The distance to the site's neighbours and change in volume per atom of 10 point defects in crystals that contain tellurium were calculated with PET-OMat-S in UPET 0.3.1 and are gathered in the table that follows.

| crystal | crystal structure | defect | mean distance to neighbours (Å) | change in volume (%) |
|---|---|---|---|---|
| RuTe2 | Pa-3 | 25% In | 3.01 | 10.096 |
| ZnTe | zinc blende | Zr-doped, cell of 32 atoms | 2.83 | 2.282 |
| Zn4TeSe3 | P3m1 | 8.33% Cl | 2.72 | 1.130 |
| NbAu3Te4 | P-43m | Mg-doped, cell of 32 atoms | 2.78 | 0.855 |
| Cd6Te2SeS3 | P31m | As-doped, cell of 36 atoms | 2.61 | 0.769 |
| FeTeSe | Pmn2_1 | 25% Mn | 2.48 | 0.761 |
| PdTe2 | CdI2 type | Cl-doped, cell of 54 atoms | 2.71 | -0.283 |
| Cd2HgTe2Se | P3m1 | Zn-doped, cell of 24 atoms | 2.65 | -1.798 |
| CdHg2Te3 | C2 | Mg-doped, cell of 24 atoms | 2.80 | -2.192 |
| GeTe | R3m | 12.5% Fe | 2.91 | -3.309 |

Whatever the distance to the site's neighbours, the change in volume per atom varies without any evident dependence on it in this set. No crystal here exceeds RuTe2 with 25% In in change in volume per atom, and none falls below GeTe with 12.5% Fe, whose value of -3.309 % compares with 10.096 % for RuTe2 with 25% In.